### Substitution energy and maximum gap near the Fermi level of point defects in crystals that contain silicon

Calculation setup: r2SCAN, code VASP. The table gives substitution energy and maximum gap near the Fermi level for 12 point defects in crystals that contain silicon.

```
crystal     crystal structure                      defect  substitution energy (eV)  max. gap near the Fermi level (eV)
SiGe                   P6_3mc  In-doped, cell of 32 atoms                     0.951                                0.25
SiGe5                    C2/m  Al-doped, cell of 24 atoms                     0.400                                0.32
CdSiP2                  I-42d  Bi-doped, cell of 40 atoms                     2.530                                0.52
Zn3Si2GeN6               P31m  In-doped, cell of 36 atoms                     2.450                                0.59
SiGe2                   I-4m2  Sn-doped, cell of 30 atoms                     0.340                                0.69
Si4Ge                      Cm   P-doped, cell of 30 atoms                     0.387                                0.84
SiB3                     Imma  Ge-doped, cell of 32 atoms                     3.318                                1.09
SiC                    P6_3mc   W-doped, cell of 32 atoms                     4.700                                1.37
HfSiC2                   P3m1  Ga-doped, cell of 72 atoms                     1.819                                1.41
ZnAg2SiS4                  Pc  Se-doped, cell of 32 atoms                     0.333                                2.16
Ca2SiCO6                  R32  Lu-doped, cell of 40 atoms                     1.170                                4.33
SiO2                 P4_2/mnm  Al-doped, cell of 24 atoms                     0.994                                6.49
```

The maximum gap near the Fermi level of Al-doped SiO2 is the largest in the set (6.49 eV), and that of In-doped SiGe is the smallest (0.25 eV). I see no consistent connection between substitution energy and maximum gap near the Fermi level in these data. For the 5 entries that contain germanium, the average maximum gap near the Fermi level comes to 0.54 eV, and for the remainder to 2.48 eV.